Here are 14 crystals of space group Imm2 that contain nickel, each with its bulk modulus, Debye temperature and lattice parameter a as calculated with EAM in LAMMPS 22 Jul 2025.

| crystal | bulk modulus (GPa) | elastic Debye temperature (K) | a (Å) |
|---|---|---|---|
| CoNiCu2 | 132.8 | 394 | 2.515 |
| Ni3Au | 139.6 | 276 | 2.653 |
| CoNiPt | 204.8 | 291 | 2.592 |
| Fe2CoNi | 146.9 | 341 | 2.512 |
| Fe2Co2Ni | 149.9 | 349 | 2.504 |
| FeCoNi | 155.2 | 375 | 2.497 |
| FeNiPd | 156.0 | 310 | 2.631 |
| CoNi2Cu4 | 137.8 | 402 | 2.524 |
| Ni2PdPt2 | 208.9 | 261 | 2.662 |
| FeNi2Pt2 | 188.2 | 258 | 2.592 |
| Fe2CoNi2 | 148.0 | 372 | 2.501 |
| FeNiPt | 192.5 | 271 | 2.561 |
| CoNi2Pt2 | 197.5 | 276 | 2.609 |
| Ni3Pd | 145.0 | 349 | 2.586 |

The lattice parameter a is largest for Ni2PdPt2 (2.662 Å) and smallest for FeCoNi (2.497 Å). Where the Debye temperature is higher, the lattice parameter a is usually smaller. FeNiPd and FeNiPt go against this. FeNiPd has the higher Debye temperature (310 K against 271 K), yet its lattice parameter a is larger (2.631 Å against 2.561 Å).